Using GPAW 26.7.0 with PBEsol, the lattice parameter c and formation energy were computed for 6 crystals of space group P2/c that contain germanium. The table below summarises the results.

| crystal | c (Å) | formation energy (eV/atom) |
|---|---|---|
| ZrGe3O8 | 5.4835 | -2.07 |
| HfGeO4 | 5.6163 | -2.54 |
| Ti2TaGe3 | 5.0989 | -0.32 |
| Ti2Si3Ge | 4.9193 | -0.62 |
| TiMoGe4 | 6.1326 | -0.35 |
| Ti2SiGe3 | 4.9941 | -0.55 |

Within this table, the formation energy showed no consistent dependence on the lattice parameter c. The formation energy ranged from -2.54 eV/atom for HfGeO4 to -0.32 eV/atom for Ti2TaGe3.